# Films with (11-20) faces that contain carbon: surface energy and minimum direct gap

For 8 films with (11-20) faces that contain carbon I calculated the surface energy and minimum direct gap with PBE, using GPAW 26.7.0. The results are in the table below.

| crystal | crystal structure | film | surface energy (J/m²) | minimum direct gap (eV) |
|---|---|---|---|---|
| Si2GeC(11-20) | P3m1 | 7.1 Å | 0.77 | 0.403 |
| Si6GeC(11-20) | P3m1 | 9.2 Å | 0.61 | 0.606 |
| Al2TeC(11-20) | R3m | 11.0 Å | 0.33 | 0.649 |
| In2TeC(11-20) | R3m | 8.0 Å | 0.42 | 0.713 |
| Si3Ge2SnC2(11-20) | P3m1 | 3.6 Å | 0.51 | 0.828 |
| TiSiC2(11-20) | P6_3mc | 8.0 Å | 1.77 | 0.931 |
| Ga2CS(11-20) | R3m | 7.0 Å | 0.97 | 1.129 |
| In2CS(11-20) | R3m | 3.8 Å | 0.60 | 1.471 |

Surface energy ranges from 0.33 J/m² for Al2TeC(11-20) up to 1.77 J/m² for TiSiC2(11-20). I see no clear relation between surface energy and minimum direct gap in this table. Si6GeC(11-20) and In2CS(11-20) have nearly the same surface energy (0.61 J/m² and 0.60 J/m²), but clearly different minimum direct gaps (0.606 eV and 1.471 eV).